# Crystals of space group I-42m: lattice parameter a and effective hole mass

Below are the lattice parameter a and effective hole mass of 7 crystals of space group I-42m. All values were calculated at the HISS level with the unnamed code.

\begin{tabular}{lrr}
\hline
crystal & a (Å) & hole mass (mₑ) \\
\hline
Cu2HgSiS4 & 5.4411 & 0.53 \\
MgCu2SiSe4 & 5.6836 & 0.46 \\
Cu2HgSiSe4 & 5.7141 & 0.31 \\
MgAg2SiSe4 & 5.7618 & 0.82 \\
Mg2AlAgSe4 & 5.9874 & 1.45 \\
Mg2GaAgTe4 & 6.4208 & 0.44 \\
NaZn2AlTe4 & 6.4247 & 0.39 \\
\hline
\end{tabular}

Comparing the lattice parameter a with the effective hole mass across the table, no consistent relation emerges. Cu2HgSiS4 shows the smallest lattice parameter a (5.4411 Å), and NaZn2AlTe4 the largest (6.4247 Å).